Lattice parameter a and maximum atomic spin moment for crystals of space group I-42m that contain germanium

The table lists the lattice parameter a and maximum atomic spin moment of 12 crystals of space group I-42m that contain germanium, calculated with PBE in VASP 6.6.1.

| crystal | a (Å) | max. spin moment of an atom (μB) |
|---|---|---|
| Cr6Ni16Ge7 | 8.00 | 3.14 |
| FeCu2GeS4 | 7.53 | 3.11 |
| Mn9Ge4B2 | 9.04 | 2.47 |
| Ca3Fe4Ge4 | 7.39 | 1.67 |
| V6Pd16Ge7 | 8.60 | 1.54 |
| Cr8PdGe2Sb4 | 9.81 | 1.53 |
| YFe4Ge2Sn4 | 6.40 | 0.75 |
| Fe4Ge6Pb | 6.20 | 0.56 |
| YCo4Ge6 | 6.29 | 0.00 |
| BaIn2Co4Ge4 | 6.80 | 0.00 |
| LiCo4Ge6 | 6.15 | 0.00 |
| MgCo4Ge6 | 6.16 | 0.00 |

The 4 crystals that contain cobalt have a mean maximum atomic spin moment of 0.00 μB, the others one of 1.85 μB. Where the maximum atomic spin moment is larger, the lattice parameter a is mostly larger as well. FeCu2GeS4 is an exception: its maximum atomic spin moment is larger than that of Cr8PdGe2Sb4 (3.11 μB against 1.53 μB), yet its lattice parameter a is smaller (7.53 Å against 9.81 Å). Another exception concerns Fe4Ge6Pb, whose maximum atomic spin moment of 0.56 μB is larger than the 0.00 μB of BaIn2Co4Ge4, but whose lattice parameter a of 6.20 Å is smaller than the 6.80 Å of BaIn2Co4Ge4. Calculations of this kind do not show whether all of these crystals can be made. Some exist only on paper.